Crystals of space group P-43m that contain lead: band gap, lattice parameter a and formation energy

We have now calculated the band gap, lattice parameter a and formation energy for 9 crystals of space group P-43m that contain lead, using PBEsol in VASP, and the results are collected in the table. The mean atomic mass is given by the formula of each crystal and is not an output of the calculations.

| crystal | band gap (eV) | a (Å) | formation energy (eV/atom) | mean atomic mass (u) |
|---|---|---|---|---|
| Hg3PbTe4 | 0.00 | 6.70 | -0.09 | 164.92 |
| HgPb3Se4 | 0.00 | 6.63 | -0.22 | 142.26 |
| MnAgPtPb | 0.00 | 6.61 | 0.13 | 141.27 |
| Cd3PbTe4 | 0.43 | 6.68 | -0.27 | 131.85 |
| Nb4Co4SnPb3 | 0.95 | 5.96 | -0.10 | 112.31 |
| VHgPb3P4 | 0.00 | 6.22 | 0.22 | 110.78 |
| Nb4Co4Sn3Pb | 0.99 | 5.91 | -0.29 | 97.56 |
| Li3GaPbTe4 | 0.57 | 6.49 | -0.47 | 89.79 |
| Mg3PbSe4 | 1.34 | 6.15 | -0.94 | 74.50 |

The formation energy is highest for VHgPb3P4 and lowest for Mg3PbSe4, with values of 0.22 eV/atom and -0.94 eV/atom. As a rough rule here, the larger the band gap, the lower the formation energy. Compare Nb4Co4SnPb3 with Cd3PbTe4. The band gap is larger for Nb4Co4SnPb3 (0.95 eV against 0.43 eV), but the formation energy of Nb4Co4SnPb3 is higher (-0.10 eV/atom against -0.27 eV/atom).

Keep in mind that PBEsol usually gives band gaps below the measured values.